The bulk modulus and shear modulus of 10 crystals of space group Fm-3m are collected here. Each value is the result of a calculation with PET-OMat-S in UPET.

```
crystal    bulk modulus (GPa)  shear modulus (GPa)
Li3As                    38.6                 29.9
BiSb3                    56.0                  9.3
Al7Ag                    74.5                 21.4
SrSnBi2O6               112.5                 49.0
Ba2LaNbO6               120.0                 43.6
Sr2GaBiO6               126.2                 69.6
Ba2YNbO6                132.8                 76.7
NiCu7                   152.1                 55.5
InW3                    223.8                 37.0
Ir7Sb                   297.9                153.8
```

Crystals with a higher bulk modulus tend to have a higher shear modulus as well. Not every crystal fits. InW3 has the higher bulk modulus (223.8 GPa, against 126.2 GPa for Sr2GaBiO6) but the lower shear modulus (37.0 GPa, against 69.6 GPa). Among these crystals, Ir7Sb has the highest bulk modulus (297.9 GPa) and Li3As the lowest bulk modulus (38.6 GPa).